### Calculated mean nearest-neighbour distance, formation energy and density of states near the Fermi level for crystals that contain hafnium

I ran PBEsol calculations in the unnamed plane-wave code for 12 crystals that contain hafnium, and the table gives their mean nearest-neighbour distance, formation energy and density of states near the Fermi level.

```json
[
  {"crystal": "ZrHf3N4", "structure": "P-6m2", "mean nearest-neighbour distance (Å)": 2.25, "formation energy (eV/atom)": -1.8617, "DOS within 0.2 eV of the Fermi level (states/eV per atom)": 0.3},
  {"crystal": "HfTi2CN2", "structure": "Imm2", "mean nearest-neighbour distance (Å)": 2.13, "formation energy (eV/atom)": -1.5918, "DOS within 0.2 eV of the Fermi level (states/eV per atom)": 0.4},
  {"crystal": "ZrHf2WN4", "structure": "Cmmm", "mean nearest-neighbour distance (Å)": 2.22, "formation energy (eV/atom)": -1.4421, "DOS within 0.2 eV of the Fermi level (states/eV per atom)": 0.3},
  {"crystal": "Hf5Se4", "structure": "I4/m", "mean nearest-neighbour distance (Å)": 2.73, "formation energy (eV/atom)": -1.0245, "DOS within 0.2 eV of the Fermi level (states/eV per atom)": 0.5},
  {"crystal": "ZrHfTa2NbC5", "structure": "Imm2", "mean nearest-neighbour distance (Å)": 2.23, "formation energy (eV/atom)": -0.8064, "DOS within 0.2 eV of the Fermi level (states/eV per atom)": 0.3},
  {"crystal": "HfAlCoRh", "structure": "P4mm", "mean nearest-neighbour distance (Å)": 2.61, "formation energy (eV/atom)": -0.7146, "DOS within 0.2 eV of the Fermi level (states/eV per atom)": 0.5},
  {"crystal": "HfTaNb2C2", "structure": "P3m1", "mean nearest-neighbour distance (Å)": 2.19, "formation energy (eV/atom)": -0.5892, "DOS within 0.2 eV of the Fermi level (states/eV per atom)": 0.7},
  {"crystal": "HfPdSi2", "structure": "Pmc2_1", "mean nearest-neighbour distance (Å)": 2.50, "formation energy (eV/atom)": -0.5274, "DOS within 0.2 eV of the Fermi level (states/eV per atom)": 0.4},
  {"crystal": "HfTiAsC", "structure": "P4/mmm", "mean nearest-neighbour distance (Å)": 2.38, "formation energy (eV/atom)": -0.3789, "DOS within 0.2 eV of the Fermi level (states/eV per atom)": 0.4},
  {"crystal": "Hf2Zn", "structure": "I4/mmm", "mean nearest-neighbour distance (Å)": 2.87, "formation energy (eV/atom)": -0.1766, "DOS within 0.2 eV of the Fermi level (states/eV per atom)": 0.7},
  {"crystal": "HfZnBi", "structure": "P4/mmm", "mean nearest-neighbour distance (Å)": 3.03, "formation energy (eV/atom)": 0.0069, "DOS within 0.2 eV of the Fermi level (states/eV per atom)": 0.7},
  {"crystal": "HfVSiC", "structure": "P4/mmm", "mean nearest-neighbour distance (Å)": 2.30, "formation energy (eV/atom)": 0.1514, "DOS within 0.2 eV of the Fermi level (states/eV per atom)": 0.7}
]
```

Crystals with a higher formation energy mostly have a higher density of states near the Fermi level as well. The tendency does not hold for ZrHfTa2NbC5 and HfTi2CN2. With −0.8064 eV/atom against −1.5918 eV/atom, ZrHfTa2NbC5 has the higher formation energy, but its density of states near the Fermi level, 0.3 states/eV per atom, is lower than that of HfTi2CN2, 0.4 states/eV per atom. The 3 crystals that contain nitrogen have a mean formation energy of −1.6319 eV/atom, the others a mean of −0.4510 eV/atom. At the top of the formation energy range is HfVSiC with 0.1514 eV/atom, and at the bottom is ZrHf3N4 with −1.8617 eV/atom.